For 11 crystals that contain oxygen, the effective hole mass and effective electron mass were computed at the LDA level with CP2K. The values are given in the table. The calculations were carried out on structures relaxed with r2SCAN. The column for mean atomic mass followed from the composition alone and did not depend on the calculations.

```
crystal      structure  mean atomic mass (u)  hole mass (mₑ)  electron mass (mₑ)
MgZn4CdO6           Cm                 41.19             0.5               0.140
Ti2SnPb3O9        P4mm                 65.34             0.6               0.748
ZrSnPb2O6         Amm2                 72.03             0.6               0.460
MgCdO2          P4/nmm                 42.18             0.7               0.211
BiIO              Pnma                117.29             0.7               0.455
Cd3Cu2Sn3O8         C2                 59.28             1.1               0.514
LaAl2BiO6     P4_2/mcm                 49.78             1.2               0.428
InTlB2O6           R-3                 43.68             1.4               0.445
GeSn3O8           Pmmm                 46.40             1.6               0.158
ZnSn2PbO6           R3                 60.60             1.7               0.494
ZnSnO3             R-3                 46.42             2.1               0.179
```

The data showed a general tendency for the mean atomic mass to be higher where the effective electron mass was larger. One deviation concerned Cd3Cu2Sn3O8 and BiIO. Although Cd3Cu2Sn3O8 had the larger effective electron mass, with 0.514 mₑ against 0.455 mₑ, its mean atomic mass (59.28 u) was lower than that of BiIO (117.29 u). A mean effective electron mass of 0.567 mₑ was found for the 3 crystals that contain lead, and one of 0.316 mₑ for the rest. The calculations placed Ti2SnPb3O9 at the top of the range in effective electron mass, with 0.748 mₑ, and MgZn4CdO6 at the bottom, with 0.140 mₑ.